## Calculated band gap, bulk modulus and mean nearest-neighbour distance for crystals that contain magnesium

For 15 crystals that contain magnesium, we calculated the band gap, bulk modulus and mean nearest-neighbour distance with PBEsol+D3 in SIESTA 5.4.2, and the results are gathered in the table below.

```
crystal,band gap (eV),bulk modulus (GPa),mean nearest-neighbour distance (Å)
MgTe (wurtzite),2.6,38.9,2.77
Mg2HgTe2Se (I-4m2),1.0,42.9,2.69
Mg2TeSe (Pmn2_1),2.1,44.7,2.62
MgHgTeSe (Pmm2),0.7,47.2,2.65
Mg3Te2S (I-4m2),2.3,47.6,2.62
Mg4TeSe3 (P-43m),2.2,49.0,2.60
MgTe (NiAs type),0.8,49.7,2.95
Mg4TeS3 (P3m1),1.4,53.1,2.48
SrMgSe2 (R-3m),2.4,56.2,2.85
MgCd3Se2S2 (P3m1),1.1,64.4,2.51
MgBe2As2 (P-3m1),0.4,69.0,2.36
MgCdGe2P4 (I-4),1.4,74.8,2.38
MgGaInO4 (R3m),2.0,154.2,1.99
MgGa2GeN4 (Pmm2),0.9,159.9,1.89
MgBe2N2 (P-3m1),4.1,201.4,1.85
```

There is a general tendency for the bulk modulus to be lower in crystals whose mean nearest-neighbour distance is larger. Compare SrMgSe2 with Mg2TeSe. Although the mean nearest-neighbour distance of SrMgSe2 (2.85 Å) is larger than that of Mg2TeSe (2.62 Å), the bulk modulus of SrMgSe2 (56.2 GPa) is higher than that of Mg2TeSe (44.7 GPa). Likewise, MgTe (NiAs type) and Mg2HgTe2Se do not follow the tendency. With 2.95 Å, the mean nearest-neighbour distance of MgTe (NiAs type) is larger than the 2.69 Å of Mg2HgTe2Se, but its bulk modulus of 49.7 GPa is higher than the 42.9 GPa found for Mg2HgTe2Se.